**Calculated gap between filled and empty levels and maximum shift of a host atom of tin interstitials**

Below are gap between filled and empty levels and maximum shift of a host atom for 12 tin interstitials. These are calculated values, obtained with PBEsol in VASP 6.6.1.

```
crystal       crystal structure                                                                    defect  gap between filled and empty levels (eV)  max. shift of a host atom (Å)
Zn3CdSn2O8                 Imm2                                         Sn interstitial, cell of 29 atoms                                      0.53                          1.728
Si5SnN8                      Pm                                         Sn interstitial, cell of 29 atoms                                      1.44                          0.900
ZrTiSn2S8                  C2/m                                         Sn interstitial, cell of 25 atoms                                      0.00                          0.302
Mg2GeSnO6                    R3                                         Sn interstitial, cell of 41 atoms                                      1.72                          0.739
Si7Sn                       R3m                                         Sn interstitial, cell of 33 atoms                                      0.00                          2.200
Si2GeSn                   P-4m2  Sn interstitial, +2% biaxial strain in the (001) plane, cell of 33 atoms                                      0.00                          2.539
Si14GeSn                  P-42m                                         Sn interstitial, cell of 33 atoms                                      0.00                          2.299
Sn2TeSe                    R-3m                                         Sn interstitial, cell of 29 atoms                                      0.00                          0.919
Sn2SO3                     R-3m                                         Sn interstitial, cell of 25 atoms                                      0.45                          0.495
SnSe                  rock salt                                         Sn interstitial, cell of 33 atoms                                      0.00                          0.348
CsRbSn2Pb2O7                 P3                                         Sn interstitial, cell of 27 atoms                                      0.89                          2.934
SiGe2SnO8                    C2                                         Sn interstitial, cell of 25 atoms                                      1.90                          0.670
```

Of all crystals listed, the Sn interstitial in CsRbSn2Pb2O7 has the largest maximum shift of a host atom (2.934 Å) and the Sn interstitial in ZrTiSn2S8 the smallest (0.302 Å). Knowing the maximum shift of a host atom of a crystal here says little about its gap between filled and empty levels.